Point defects in crystals that contain bismuth: change in volume per atom and distance to the site's neighbours

This table covers 12 point defects in crystals that contain bismuth. It gives their change in volume per atom and distance to the site's neighbours, calculated with PET-MAD-S 1.6. The program was UPET.

| crystal | crystal structure | defect | change in volume (%) | mean distance to neighbours (Å) |
|---|---|---|---|---|
| Bi | R-3m | Pb-doped, cell of 32 atoms | −0.26 | 3.34 |
| Bi2SbSe3 | P-3m1 | Pb-doped, cell of 24 atoms | 1.49 | 3.09 |
| Ca4InBi | P4mm | Sc-doped, cell of 24 atoms | −2.22 | 3.71 |
| GaInBiAs | Pmm2 | 25% Sn | 1.35 | 2.80 |
| In2Ag3BiO6 | C2/m | Ti-doped, cell of 36 atoms | −1.42 | 2.00 |
| NaBi2 | cubic Laves | 6.25% K | 0.53 | 4.05 |
| Sr2ScBiO6 | R-3 | Lu-doped, cell of 40 atoms | −0.29 | 2.27 |
| LuNiBi | half-Heusler | 12.5% Au | 2.80 | 2.87 |
| Mg3BiSb | P3m1 | In-doped, −0.8% biaxial strain in the (0001) plane, cell of 30 atoms | 0.87 | 3.21 |
| CsBi2 | cubic Laves | 25% Sb | −2.99 | 3.39 |
| Ga3BiAs2 | Cm | 25% Ge | −0.38 | 2.42 |
| PtBi | NiAs type | 6.25% Sn | −0.73 | 2.79 |

The largest change in volume per atom belongs to LuNiBi with 12.5% Au, at 2.80 %. The smallest change in volume per atom belongs to CsBi2 with 25% Sb, at −2.99 %. There is no clear link between the distance to the site's neighbours and the change in volume per atom in these data. Pb-doped Bi and CsBi2 with 25% Sb have nearly the same distance to the site's neighbours: 3.34 Å and 3.39 Å. Their change in volume per atom differs clearly: −0.26 % and −2.99 %.